Table of density and mean nearest-neighbour distance for crystals of space group Fm-3m that contain oxygen

The following density and mean nearest-neighbour distance of 17 crystals of space group Fm-3m that contain oxygen come from calculations I ran in SevenNet 0.13.0 with SevenNet-0. The mean atomic mass needs no calculation. I derived it from the formula of each crystal.

```
crystal    density (g/cm³)  mean nearest-neighbour distance (Å)  mean atomic mass (u)
Sr2TiCrO6             5.19                               2.1044                 37.11
K2NbVO6               4.27                               2.1116                 31.80
La2TiNiO6             6.54                               2.1129                 48.04
Sr2VInO6              5.53                               2.1139                 43.70
SrCaTi2O6             4.41                               2.1205                 31.94
Sr2TiSnO6             5.56                               2.1519                 43.78
Ba2CoMoO6             6.30                               2.1674                 52.55
Ba2ScRuO6             6.15                               2.1894                 51.67
Sr2TaInO6             6.68                               2.1902                 56.70
Ba2CaIrO6             6.60                               2.1950                 60.30
HfNbPb2O6             9.19                               2.2226                 78.18
Ba2ScNbO6             5.84                               2.2242                 50.85
Sr2HfSnO6             6.72                               2.2328                 56.84
Sr2ZrSnO6             5.58                               2.2405                 48.12
Sr2HfPbO6             7.30                               2.2505                 65.69
Ba2ZrHfO6             7.04                               2.2794                 64.04
Ca6GeSnO2             3.50                               2.5943                 46.38
```

Where the mean atomic mass is higher, the mean nearest-neighbour distance tends to be larger too. Ba2CaIrO6 and Ca6GeSnO2 go against this: Ba2CaIrO6 has the higher mean atomic mass of the two (60.30 u against 46.38 u), yet its mean nearest-neighbour distance is smaller (2.1950 Å against 2.5943 Å).

I find the largest value of mean nearest-neighbour distance for Ca6GeSnO2, 2.5943 Å, and the smallest for Sr2TiCrO6, 2.1044 Å. Replacing one element by the next in its group does not shift the mean nearest-neighbour distance consistently (Sr2TiSnO6 2.1519 Å, Sr2ZrSnO6 2.2405 Å, Sr2HfSnO6 2.2328 Å).